The following table collects the density of states near the Fermi level and work function for 12 films with (100) faces. Every entry comes from a calculation with PBE in CP2K 2026.2. All crystal structures were first relaxed with PBEsol, and the calculations were then done on those structures.

| crystal | crystal structure | film | DOS within 0.2 eV of the Fermi level (states/eV per atom) | work function (eV) |
|---|---|---|---|---|
| HfTiN(100) | Pmn2_1 | 4.7 Å | 1.00 | 3.39 |
| TiW4(100) | C2/m | 12.8 Å | 0.68 | 4.44 |
| PdPtSi2(100) | Pmn2_1 | 3.6 Å | 0.63 | 4.87 |
| RuWO4(100) | Cmmm | 10.1 Å | 0.59 | 5.54 |
| ZrTiSi2(100) | P2_1/m | 10.3 Å | 0.57 | 3.66 |
| Cu5Ir(100) | C2/m | 18.8 Å | 0.55 | 5.02 |
| TiSi(100) | Pnma | 9.7 Å | 0.55 | 2.93 |
| TaNbAsP(100) | Imm2 | 6.7 Å | 0.50 | 4.82 |
| BaNbMnAs2(100) | I-4m2 | 4.0 Å | 0.48 | 4.01 |
| NiPdSi2(100) | Pmn2_1 | 8.5 Å | 0.42 | 4.76 |
| AlCuAg2(100) | I-4m2 | 7.7 Å | 0.41 | 4.40 |
| PtSi(100) | Pnma | 8.4 Å | 0.36 | 5.02 |

Reading down the density of states near the Fermi level column, HfTiN(100) has the highest value at 1.00 states/eV per atom, and PtSi(100) has the lowest at 0.36 states/eV per atom. The work function and the density of states near the Fermi level do not seem to follow each other here in any clear way. If we pick out the 4 crystals that contain titanium, their mean density of states near the Fermi level is 0.70 states/eV per atom, compared with 0.49 states/eV per atom for the remaining ones.